# Computed bulk moduli of crystals of two elements

Here are bulk moduli for 14 crystals of two elements. The calculations used PBEsol+D3(BJ) and were carried out in the unnamed code. The mean atomic mass is not a result of the calculations. It follows from the formula.

```
crystal              bulk modulus (GPa)  mean atomic mass (u)
K2Te (antifluorite)                  17                  68.6
NaBr (rock salt)                     25                  51.4
BaS3 (P-42_1m)                       47                  58.4
AlSb (zinc blende)                   58                  74.4
Al12W (Im-3)                        106                  39.0
ZnF2 (rutile)                       113                  34.5
TiAl3 (I4/mmm)                      121                  32.2
TbN (rock salt)                     174                  86.5
AlB2 (AlB2 type)                    194                  16.2
CoAl (CsCl type)                    207                  43.0
TiCo (CsCl type)                    211                  53.4
CoGa (CsCl type)                    217                  64.3
MoPt2 (Immm)                        330                 162.0
NbN (rock salt)                     352                  53.5
```

The bulk modulus ranges from 17 GPa for K2Te to 352 GPa for NbN. Sorting by bulk modulus gives no clear order in mean atomic mass.